### Films with (11-20) faces that contain sulfur: minimum direct gap, surface energy and electron affinity

Calculations with PBE in VASP give the minimum direct gap, surface energy and electron affinity of the 14 films with (11-20) faces that contain sulfur listed here.

```
crystal	crystal structure	film	minimum direct gap (eV)	surface energy (J/m²)	electron affinity (eV)
LiAlS2(11-20)	R3m	3.8 Å	3.620	0.1	2.897
Mg3Se2S(11-20)	P3m1	4.2 Å	3.233	0.4	3.264
Mg2ZnCdS4(11-20)	P3m1	4.0 Å	3.031	0.4	3.418
MgZnSeS(11-20)	R3m	4.0 Å	2.965	0.3	3.329
Zn2TeS(11-20)	R3m	4.1 Å	2.602	0.1	3.156
Zn3Se2S(11-20)	P3m1	4.0 Å	2.540	0.2	3.390
NaLiAl2S4(11-20)	P3m1	7.7 Å	2.440	0.1	3.397
Cd5Se2S3(11-20)	R3m	4.3 Å	2.016	0.2	3.894
ZnCd2S3(11-20)	P3m1	6.1 Å	1.920	0.4	4.025
ZnCdHgS3(11-20)	P3m1	6.1 Å	1.555	0.3	4.304
ZnBeTeS(11-20)	R3m	5.9 Å	1.411	0.1	4.069
Pb4TeSeS2(11-20)	R3m	8.8 Å	1.336	0.2	3.463
Zn2Hg2SeS3(11-20)	P3m1	10.2 Å	1.178	0.2	4.522
LiNbS3(11-20)	R3c	12.6 Å	0.946	0.3	5.147
```

As a rule, a larger electron affinity goes with a smaller minimum direct gap, though the pattern is not strict. One counterexample is Mg2ZnCdS4(11-20), whose electron affinity of 3.418 eV is larger than that of Zn2TeS(11-20) (3.156 eV), although its minimum direct gap, 3.031 eV, is larger than the 2.602 eV of Zn2TeS(11-20).

Taking the 3 crystals that contain magnesium as a group, their mean minimum direct gap is 3.076 eV. The remaining crystals average 1.960 eV. Of the crystals in the table, LiAlS2(11-20) has the largest minimum direct gap at 3.620 eV, and LiNbS3(11-20) has the smallest, at 0.946 eV.